For this numerical experiment the band gap and ionisation energy of 9 films that contain silicon were calculated with PBEsol, using GPAW, and the results are collected in the following table. Before these calculations, the crystal structures had been relaxed with PBE.

```
crystal         crystal structure             film  band gap (eV)  ionisation energy (eV)
Si2GeC(100)                Pmn2_1            3.4 Å          0.796                    4.86
Si5Sn(11-20)                 P3m1  8.0 Å, H-capped          1.109                    4.68
SiSn(110)             zinc blende  4.3 Å, H-capped          1.848                    4.99
HfSiO4(110)              I4_1/amd           11.7 Å          4.447                    7.91
Y2Si3N4O3(100)            P-42_1m            7.6 Å          1.437                    4.41
Si2N2O(010)                Cmc2_1            5.5 Å          2.599                    6.40
Y2Si2O7(110)                 C2/m           10.8 Å          4.196                    6.34
SiS2(110)                   I-42d            6.0 Å          2.229                    6.74
HfSiC2(11-20)              P6_3mc            8.3 Å          1.050                    3.88
```

As a rule, though not without exceptions, the crystals with a higher ionisation energy are also those with a larger band gap. An exception to the trend appears when Si2GeC(100) is compared with Y2Si3N4O3(100). The ionisation energy of Si2GeC(100), 4.86 eV, is higher than that of Y2Si3N4O3(100), 4.41 eV, and still its band gap is smaller, 0.796 eV against 1.437 eV.

If only the 4 crystals that contain oxygen are considered, the average ionisation energy is 6.27 eV, whereas the other crystals give an average of 5.03 eV. Si2N2O(010) and Y2Si2O7(110) have nearly the same ionisation energy, 6.40 eV and 6.34 eV, but clearly different values of band gap, namely 2.599 eV and 4.196 eV.